## Table of elastic constant C12, maximum zone-centre phonon frequency without LO shift and density for crystals that contain silicon

What follows is a table of elastic constant C12, maximum zone-centre phonon frequency without LO shift and density for 6 crystals that contain silicon, computed with SevenNet at the SevenNet-l3i5 level.

```
crystal,structure,C12 (GPa),"max. phonon at Γ, no LO shift (cm⁻¹)",density (g/cm³)
KScSiO4,P6_3,19.87,995.18,2.39
Sr6SiGeO2,P4/mmm,21.09,290.49,4.17
Zr10AlSi6Sn,P-31m,110.45,319.53,5.97
ZrHfMn2Si2,P-62m,82.90,383.81,7.91
Fe6SiSn,R-3m,129.42,340.54,8.03
HfNbSiC,R3m,99.51,542.60,8.69
```

As a rule, though not without exceptions, the crystals whose density is higher are also those whose elastic constant C12 is higher. Set against Zr10AlSi6Sn, ZrHfMn2Si2 breaks the pattern: with 7.91 g/cm³ its density is higher than the 5.97 g/cm³ of Zr10AlSi6Sn, but with 82.90 GPa its elastic constant C12 is lower than the 110.45 GPa of Zr10AlSi6Sn. The density hardly separates ZrHfMn2Si2 (7.91 g/cm³) from Fe6SiSn (8.03 g/cm³), while the elastic constant C12 does: 82.90 GPa against 129.42 GPa.

Whether every crystal in this set can be made is not something these calculations reveal, and some of the structures exist only on paper.